This table gathers calculated values of the Young's modulus, volume per atom and isotopically pure lattice thermal conductivity at 300 K for 12 crystals that contain aluminium. All of them come from PBEsol calculations run in VASP 6.6.1.

```
crystal      structure  Young's modulus (GPa)  volume per atom (Å³)  lattice thermal conductivity at 300 K, single isotopes (W/(m K))
AlB2N3           I-4m2                  535.7                 7.276                                                               208
YScAl2N4           R3m                  334.4                10.510                                                                 8
Sc2AlGaN4          I-4                  151.3                12.514                                                                34
Al2GaP2N         I-4m2                  148.8                16.310                                                                26
Al2S3             R-3c                  142.5                17.077                                                                11
ZnAl2S4         spinel                  121.4                17.723                                                                12
GaAlP2           I-42d                  123.7                20.297                                                                41
Al3InP4          P-43m                  106.5                21.567                                                                30
GaAl3As4           R3m                  101.8                22.881                                                                37
Al3InAs4         P-43m                   90.7                24.105                                                                24
Al2In2SbAs3       Amm2                   75.6                26.948                                                                13
Al2GaSb2As          Cm                   82.4                26.978                                                                24
```

Looking at the isotopically pure lattice thermal conductivity at 300 K column, AlB2N3 stands at the top with 208 W/(m K), whereas YScAl2N4, at 8 W/(m K), has the lowest isotopically pure lattice thermal conductivity at 300 K of the table. Sorting the table by isotopically pure lattice thermal conductivity at 300 K does not bring the Young's modulus into any recognisable order.